# Computed band gap and maximum atomic spin moment for a set of films that contain potassium

The table lists the band gap and maximum atomic spin moment of 10 films that contain potassium, all calculated with PBEsol in VASP 6.6.1.

| crystal | crystal structure | film | band gap (eV) | max. spin moment of an atom (μB) |
|---|---|---|---|---|
| KMgNiIO6(11-20) | P312 | 10.4 Å | 0.450 | 0.7 |
| K2Ni2Au(100) | – | 7 Å, Ni at the surface | 0.000 | 0.7 |
| KTiPBr(11-20) | R3m | 3.8 Å | 0.268 | 0.8 |
| K2MoCl6(111) | Fm-3m | 5.6 Å | 0.000 | 1.6 |
| KFe2As2(101) | I4/mmm | 7.1 Å | 0.000 | 2.2 |
| KCrS2(11-20) | R-3m | 3.6 Å | 0.000 | 2.8 |
| KNdTe2(11-20) | R-3m | 4.6 Å | 0.000 | 3.0 |
| CsKMnH6(110) | F-43m | 12.0 Å | 1.871 | 3.0 |
| KMnCuS2(100) | I-4m2 | 5.8 Å | 0.000 | 3.7 |
| KGdS2(11-20) | R-3m | 6.1 Å | 1.138 | 6.8 |

For these crystals, the band gap and the maximum atomic spin moment appear unrelated.